## Results for crystals of space group Cm: maximum zone-centre phonon frequency without LO shift, estimated Vickers hardness and minimum optical phonon frequency

The table lists the maximum zone-centre phonon frequency without LO shift, estimated Vickers hardness and minimum optical phonon frequency of 14 crystals of space group Cm, calculated with PET-OMAD-S in UPET.

| crystal | max. phonon at Γ, no LO shift (cm⁻¹) | estimated Vickers hardness (GPa) | min. optical phonon at Γ (cm⁻¹) |
|---|---|---|---|
| In4Sb2AsP | 296.1 | 3.3 | 32.39 |
| Al3Ga3InSb7 | 315.9 | 3.9 | 37.93 |
| In6AsP5 | 328.9 | 4.6 | 49.63 |
| AlGa6Sb2As5 | 345.9 | 5.1 | 49.52 |
| Al2GaSb2P | 399.9 | 4.7 | 59.69 |
| Al2AsP | 422.2 | 5.8 | 71.04 |
| Al2Ga3InP6 | 431.6 | 6.0 | 52.23 |
| Si11Sn | 494.5 | 6.7 | 59.26 |
| GaIn4BAs6 | 524.5 | 4.4 | 38.07 |
| Ge11C | 576.6 | 6.4 | 50.36 |
| AlGaIn4N6 | 648.5 | 10.2 | 83.26 |
| InB4P5 | 748.7 | 14.0 | 80.28 |
| Si3GeSnC3 | 754.6 | 13.6 | 114.39 |
| B3SbAsP | 757.6 | 14.8 | 138.05 |

Of all entries, B3SbAsP gave the highest estimated Vickers hardness (14.8 GPa) and In4Sb2AsP the lowest (3.3 GPa). The maximum zone-centre phonon frequency without LO shift mostly rose with the estimated Vickers hardness across the table. AlGa6Sb2As5 (estimated Vickers hardness 5.1 GPa, maximum zone-centre phonon frequency without LO shift 345.9 cm⁻¹) and GaIn4BAs6 (estimated Vickers hardness 4.4 GPa, maximum zone-centre phonon frequency without LO shift 524.5 cm⁻¹) did not fit: the crystal with the higher estimated Vickers hardness had the lower maximum zone-centre phonon frequency without LO shift. Averaged over the 3 crystals that contain boron, the estimated Vickers hardness was 11.1 GPa, against 6.4 GPa for the rest. Some of the crystals here exist only on paper, and the calculations did not indicate which of them can be made.